Films with (11-20) faces that contain carbon compared by density of states near the Fermi level and work function

This table covers 6 films with (11-20) faces that contain carbon. Its columns give the density of states near the Fermi level and work function, computed with PBEsol using GPAW 26.7.0. Before these calculations, the crystal structures had been relaxed. The method for that was r2SCAN.

| crystal | crystal structure | film | DOS within 0.2 eV of the Fermi level (states/eV per atom) | work function (eV) |
|---|---|---|---|---|
| MoSiC2(11-20) | P3m1 | 7.7 Å | 0.51 | 4.7 |
| Si3Ge2SnC2(11-20) | P3m1 | 5.4 Å | 0.33 | 4.6 |
| V2AsC(11-20) | P6_3/mmc | 4.6 Å | 0.95 | 4.4 |
| NbWSi2C4(11-20) | P3m1 | 4.7 Å | 0.26 | 4.4 |
| TaNbC2(11-20) | P-6m2 | 7.4 Å | 0.54 | 4.2 |
| GePb2C(11-20) | R3m | 6.1 Å | 0.33 | 3.2 |

In the table, MoSiC2(11-20) has the largest work function. That value is 4.7 eV. At the other end sits GePb2C(11-20), with 3.2 eV. Does the density of states near the Fermi level follow the work function? In this table, not in any clear way. Group the crystals. The 3 that contain silicon have a mean work function of 4.6 eV. The remaining ones have a mean of 3.9 eV.